Collected below are the volume per atom and density of 17 crystals of space group R-3c, obtained from PET-OMAD-S calculations carried out with UPET. Only the mean atomic mass is independent of the calculations. It is obtained from the formula of each crystal.

| crystal | mean atomic mass (u) | volume per atom (Å³) | density (g/cm³) |
|---|---|---|---|
| Al | 27 | 16.600 | 2.699 |
| TiAl5 | 30 | 15.799 | 3.202 |
| In5Cl9 | 64 | 26.965 | 3.929 |
| Al5Mo | 38 | 15.165 | 4.213 |
| AgNO3 | 34 | 12.775 | 4.416 |
| Cu2Cl3 | 47 | 17.395 | 4.457 |
| LuBS3 | 56 | 20.569 | 4.553 |
| Sc2Se3 | 65 | 23.563 | 4.606 |
| Y2Se3 | 83 | 27.942 | 4.929 |
| GaBr3 | 77 | 25.574 | 5.023 |
| YAlO3 | 33 | 10.064 | 5.408 |
| TlPbBr3 | 130 | 36.387 | 5.944 |
| LiTaSe3 | 85 | 21.901 | 6.442 |
| LaAlO3 | 43 | 10.975 | 6.472 |
| YCoO3 | 39 | 9.937 | 6.545 |
| CdGeO3 | 47 | 10.366 | 7.466 |
| LuWAs3 | 117 | 20.455 | 9.475 |

Where the volume per atom is larger, the mean atomic mass is usually higher too. The tendency is not without exceptions. Thus Al has a larger volume per atom than YCoO3 (16.600 Å³ against 9.937 Å³), yet its mean atomic mass is lower: 27 u compared with 39 u. In the case of In5Cl9 and LuWAs3, the trend fails as well. With 26.965 Å³, the volume per atom of In5Cl9 is larger than that of LuWAs3 (20.455 Å³), whereas the mean atomic mass of In5Cl9, at 64 u, is lower than the 117 u of LuWAs3. Similar as they are in volume per atom (20.569 Å³ for LuBS3, 20.455 Å³ for LuWAs3), these two crystals are far apart in mean atomic mass (56 u and 117 u).